We calculate the minimum direct gaps of 11 crystals that contain oxygen with LAK in VASP, and the following table reports the results. We take the crystal structures from relaxations carried out beforehand with LDA. The calculations do not produce the mean atomic mass. We obtain it from the formula.

```
crystal     structure  minimum direct gap (eV)  mean atomic mass (u)
NaCNO             R3m                     5.01                    16
W3MoO12        P4/mmm                     0.74                    52
Ta2O5            C2/m                     2.80                    63
BaSrZr2O6        Pmm2                     4.33                    50
HfO2           Pca2_1                     5.45                    70
LiLaSn2O6        Pmm2                     3.41                    48
BaSr2Zn3O6         C2                     3.04                    50
TaNbB2O8        I-4m2                     3.70                    35
VInPb2O6         Amm2                     2.82                    68
NaLaSn2O6        Pmm2                     3.58                    50
LiLaP2O7        I-4m2                     1.26                    29
```

In this table the mean atomic mass and the minimum direct gap show no clear relation. The minimum direct gap spans a range from 0.74 eV for W3MoO12 to 5.45 eV for HfO2.